The table lists the formation energy, density and volume per atom of 6 crystals that contain oxygen, calculated with MACE-MPA-0+D3(BJ) in MACE 0.3.16. No calculation is needed for the mean atomic mass, which follows from the formula.

| crystal | structure | mean atomic mass (u) | formation energy (eV/atom) | density (g/cm³) | volume per atom (Å³) |
|---|---|---|---|---|---|
| SiCO4 | P-3m1 | 17.3 | -1.518 | 2.1 | 13.7 |
| Na2TaNbO6 | R3m | 41.6 | -2.716 | 5.5 | 12.6 |
| SiGe3O8 | Pmmm | 31.2 | -2.122 | 5.7 | 9.1 |
| MgZn4O5 | I4/mmm | 36.6 | -1.781 | 6.2 | 9.9 |
| Zr4BiSb3O14 | R-3m | 52.9 | -2.473 | 6.3 | 13.8 |
| BaSrZrHfO6 | P4/nmm | 59.1 | -3.534 | 6.7 | 14.6 |

As a rule, the volume per atom is larger for the crystals whose mean atomic mass is higher. MgZn4O5 departs from the tendency relative to SiCO4: a higher mean atomic mass (36.6 u against 17.3 u) with a smaller volume per atom (9.9 Å³ against 13.7 Å³). The volume per atom ranges from 9.1 Å³ for SiGe3O8 to 14.6 Å³ for BaSrZrHfO6.